Using GPAW 26.7.0 and the r2SCAN+D3(BJ) method, we computed the bulk modulus, Poisson's ratio, estimated Vickers hardness and mean nearest-neighbour distance for 7 crystals that contain antimony, and the table gathers them in one place.

```
crystal,structure,bulk modulus (GPa),Poisson's ratio,estimated Vickers hardness (GPa),mean nearest-neighbour distance (Å)
AlGaSbP,Pmm2,72,0.255,6.4,2.46
AlGaSbAs,Pmm2,66,0.252,5.9,2.52
GaIn3Sb2P2,Amm2,59,0.288,4.4,2.56
AlGa2Sb3,I-4m2,57,0.249,5.2,2.64
AlGaInSb3,P3m1,52,0.271,4.3,2.69
GaIn3Sb4,Amm2,48,0.284,3.6,2.73
AlIn3Sb4,Pmm2,49,0.279,3.8,2.74
```

Of all the crystals in the table, AlGaSbP has the highest estimated Vickers hardness, at 6.4 GPa, and GaIn3Sb4 has the lowest, at 3.6 GPa. There is a general tendency in the table for a higher estimated Vickers hardness to go along with a higher bulk modulus. Compare AlGa2Sb3 and GaIn3Sb2P2: the estimated Vickers hardness is higher for AlGa2Sb3 (5.2 GPa, against 4.4 GPa), while the bulk modulus is lower (57 GPa, against 59 GPa). The 4 crystals that contain indium have a mean estimated Vickers hardness of 4.0 GPa, while the rest average 5.8 GPa.